**Niobium-doped crystals: maximum gap near the Fermi level, change in volume per atom and distance to the site's neighbours**

This page gathers maximum gap near the Fermi level, change in volume per atom and distance to the site's neighbours for 12 niobium-doped crystals. None of these numbers are measured. They come from r2SCAN calculations run in the unnamed plane-wave code.

```json
[
  {"crystal": "CaTa4O11", "crystal structure": "P6_322", "defect": "Nb-doped, cell of 32 atoms", "max. gap near the Fermi level (eV)": 3.845, "change in volume (%)": 0.05, "mean distance to neighbours (Å)": 1.992},
  {"crystal": "Ti2GaPt2Sb", "crystal structure": "I-42d", "defect": "Nb-doped, cell of 24 atoms", "max. gap near the Fermi level (eV)": 0.900, "change in volume (%)": 0.56, "mean distance to neighbours (Å)": 2.896},
  {"crystal": "Ti4Co4SbAs3", "crystal structure": "P-43m", "defect": "Nb-doped, cell of 24 atoms", "max. gap near the Fermi level (eV)": 1.311, "change in volume (%)": 0.77, "mean distance to neighbours (Å)": 2.458},
  {"crystal": "TiO2", "crystal structure": "I4/m", "defect": "Nb-doped, cell of 36 atoms", "max. gap near the Fermi level (eV)": 2.058, "change in volume (%)": 0.96, "mean distance to neighbours (Å)": 1.900},
  {"crystal": "Na2MoO4", "crystal structure": "spinel", "defect": "Nb-doped, cell of 28 atoms", "max. gap near the Fermi level (eV)": 4.442, "change in volume (%)": 1.07, "mean distance to neighbours (Å)": 1.854},
  {"crystal": "WMoO6", "crystal structure": "P4/mmm", "defect": "Nb-doped, cell of 32 atoms", "max. gap near the Fermi level (eV)": 0.488, "change in volume (%)": 1.30, "mean distance to neighbours (Å)": 1.958},
  {"crystal": "ZnS", "crystal structure": "wurtzite", "defect": "Nb-doped, cell of 36 atoms", "max. gap near the Fermi level (eV)": 1.499, "change in volume (%)": 1.38, "mean distance to neighbours (Å)": 2.469},
  {"crystal": "LaVO4", "crystal structure": "P2_1/c", "defect": "Nb-doped, cell of 24 atoms", "max. gap near the Fermi level (eV)": 3.908, "change in volume (%)": 1.71, "mean distance to neighbours (Å)": 1.851},
  {"crystal": "Si2N2O", "crystal structure": "Cmc2_1", "defect": "Nb-doped, cell of 40 atoms", "max. gap near the Fermi level (eV)": 2.708, "change in volume (%)": 2.59, "mean distance to neighbours (Å)": 1.962},
  {"crystal": "SiC", "crystal structure": "P6_3mc", "defect": "Nb-doped, cell of 32 atoms", "max. gap near the Fermi level (eV)": 2.036, "change in volume (%)": 2.73, "mean distance to neighbours (Å)": 2.050},
  {"crystal": "Ge3N4", "crystal structure": "P31c", "defect": "Nb-doped, cell of 28 atoms", "max. gap near the Fermi level (eV)": 2.232, "change in volume (%)": 2.92, "mean distance to neighbours (Å)": 1.976},
  {"crystal": "SiO2", "crystal structure": "P3_221", "defect": "Nb-doped, cell of 27 atoms", "max. gap near the Fermi level (eV)": 3.622, "change in volume (%)": 8.14, "mean distance to neighbours (Å)": 1.914}
]
```

If you compare pairs of crystals, the one with the larger distance to the site's neighbours mostly has the smaller maximum gap near the Fermi level. An example that breaks the pattern: Nb-doped CaTa4O11 (distance to the site's neighbours 1.992 Å, maximum gap near the Fermi level 3.845 eV) and Nb-doped TiO2 (distance to the site's neighbours 1.900 Å, maximum gap near the Fermi level 2.058 eV). Although the distance to the site's neighbours of Nb-doped CaTa4O11 is larger, its maximum gap near the Fermi level is larger. Taking only the 7 crystals that contain oxygen, the mean maximum gap near the Fermi level comes to 3.010 eV. The rest of the table gives 1.596 eV. Compare Nb-doped WMoO6 and Nb-doped Si2N2O. Their distance to the site's neighbours is close (1.958 Å versus 1.962 Å), while their maximum gap near the Fermi level is not (0.488 eV versus 2.708 eV). Nb-doped Na2MoO4 comes out on top in maximum gap near the Fermi level, at 4.442 eV, while Nb-doped WMoO6 sits at the bottom with 0.488 eV.